Listed below are the calculated minimum direct gap and electron affinity of 11 films that contain barium. All values come from PBE calculations carried out in SIESTA 5.4.2. Prior to the calculations, each crystal structure had been relaxed with PBEsol.

```
crystal           crystal structure    film  minimum direct gap (eV)  electron affinity (eV)
BaSrPI(11-20)                   R3m   9.2 Å                    1.582                     1.1
BaLa2ZrO6(001)               P2_1/c   9.0 Å                    2.818                     1.2
BaCSNCl(010)                 P2_1/m   9.2 Å                    4.114                     1.5
Ba2LaNbO6(010)                 C2/m  12.1 Å                    2.954                     1.7
BaTe(110)                 rock salt  14.7 Å                    1.838                     1.8
BaSrHf2O6(100)                I-42m   8.7 Å                    3.766                     1.9
Ba2Bi2Se3O2(010)               C2/m   4.2 Å                    2.479                     2.4
BaP2C(10-10)                   R-3m   4.5 Å                    1.459                     2.7
Ba3In2O6(101)                I4/mmm  12.3 Å                    1.286                     3.1
BaZrS3(001)                    Pnma   3.5 Å                    0.595                     3.9
BaHfTe3(100)                   Pnma   8.0 Å                    0.924                     4.4
```

The electron affinity ranges from 1.1 eV for BaSrPI(11-20) to 4.4 eV for BaHfTe3(100). As a general tendency, the minimum direct gap is smaller where the electron affinity is larger. One exception concerns BaSrHf2O6(100) and BaSrPI(11-20). The electron affinity is larger for BaSrHf2O6(100) (1.9 eV) than for BaSrPI(11-20) (1.1 eV), while the minimum direct gap of BaSrHf2O6(100), at 3.766 eV, is larger than that of BaSrPI(11-20), at 1.582 eV.